## Computed density, band gap, mean nearest-neighbour distance and effective electron mass of crystals of 5 elements

We calculate the density, band gap, mean nearest-neighbour distance and effective electron mass of 19 crystals of 5 elements with r2SCAN, using VASP 6.6.1, and collect the results below.

```
crystal                density (g/cm³)  band gap (eV)  mean nearest-neighbour distance (Å)  electron mass (mₑ)
AlGaInSbAs2 (Pm)                   5.0          0.324                               2.5291                0.05
Al2In4B2SbAs7 (Amm2)               5.2          0.471                               2.3478                0.07
AlB3AsPN2 (Cm)                     2.7          0.490                               1.7227                0.95
Be2SiSnSbAs3 (P1)                  4.8          0.559                               2.3443                0.28
BaAg2GeSeS3 (Cm)                   5.1          0.859                               2.4548                0.21
ZnBeCdHgS4 (Cm)                    5.1          1.210                               2.3030                0.19
MgSiGeSnN4 (Pm)                    4.9          1.266                               1.8563                0.59
AlGaIn3AsP4 (Cm)                   4.4          1.335                               2.4330                0.10
ZnCu2SiSe3S (P1)                   5.0          1.342                               2.2674                0.16
Zn3SiGe2C3S3 (P31m)                4.7          1.807                               2.0545                0.34
Mg2ZnCd2Se2S3 (Cm)                 4.1          2.084                               2.4537                0.20
KCdCClO3 (P-6m2)                   3.6          2.142                               1.8867                0.37
KMgNiIO6 (P312)                    3.8          2.474                               2.0242                0.70
Cs2InAgCl2F4 (I4/mmm)              4.6          2.644                               2.4513                0.45
NaAl2Ag3B2S8 (C2)                  3.7          2.645                               2.1415                0.26
MgZn3Si2Ge2O12 (P1)                4.5          3.538                               1.7440                0.38
LaScTaNbO8 (P2)                    6.3          4.022                               1.9730                2.11
LaY3Ta2Nb2O16 (C2)                 6.6          4.176                               1.9635                3.30
Na2ScPCO7 (P2_1/m)                 2.6          5.019                               1.6139                4.44
```

Crystals with a larger mean nearest-neighbour distance mostly have a smaller effective electron mass. One exception is Cs2InAgCl2F4 compared with ZnCu2SiSe3S. Its mean nearest-neighbour distance is larger (2.4513 Å against 2.2674 Å), while its effective electron mass is larger (0.45 mₑ against 0.16 mₑ). Another exception involves BaAg2GeSeS3 and Al2In4B2SbAs7. BaAg2GeSeS3 shows the larger mean nearest-neighbour distance, 2.4548 Å versus 2.3478 Å, but its effective electron mass of 0.21 mₑ is larger than the 0.07 mₑ of Al2In4B2SbAs7. At 2.5291 Å, the mean nearest-neighbour distance of AlGaInSbAs2 is the largest in the set. Na2ScPCO7 has the smallest, 1.6139 Å.